# Ionisation energy, minimum direct gap and electron affinity for films that contain indium

The table below lists the ionisation energy, minimum direct gap and electron affinity of 8 films that contain indium, calculated with RPBE+D3 in GPAW. Geometries come from an earlier relaxation with PBEsol.

\begin{tabular}{lrrrrr}
\hline
crystal & crystal structure & film & ionisation energy (eV) & minimum direct gap (eV) & electron affinity (eV) \\
\hline
K2In3I5(001) & – & 12 Å, K at the surface & 4.0 & 2.144 & 1.905 \\
In3Tl2I5(001) & – & 12 Å, Tl at the surface & 4.7 & 1.652 & 3.102 \\
InI(001) & – & 12 Å, In at the surface & 4.8 & 1.543 & 3.269 \\
In2SbP(110) & – & 8 Å, Sb at the surface & 4.1 & 0.795 & 3.569 \\
InP(110) & – & 8 Å, P at the surface & 5.2 & 1.397 & 3.764 \\
In3Au2I5(001) & – & 12 Å, Au at the surface & 5.1 & 1.296 & 3.958 \\
InAs(110) & zinc blende & 10.8 Å & 4.8 & 0.752 & 4.019 \\
Al2In2PN3(010) & Cm & 7.0 Å & 5.3 & 1.167 & 4.101 \\
\hline
\end{tabular}

Where the ionisation energy is higher, the electron affinity is in most cases larger too. For InP(110) and InAs(110), the tendency is reversed. Although InP(110) has the higher ionisation energy (5.2 eV against 4.8 eV), its electron affinity of 3.764 eV is smaller than that of InAs(110), 4.019 eV. Among these crystals, the highest ionisation energy belongs to Al2In2PN3(010), at 5.3 eV, and the lowest to K2In3I5(001), at 4.0 eV.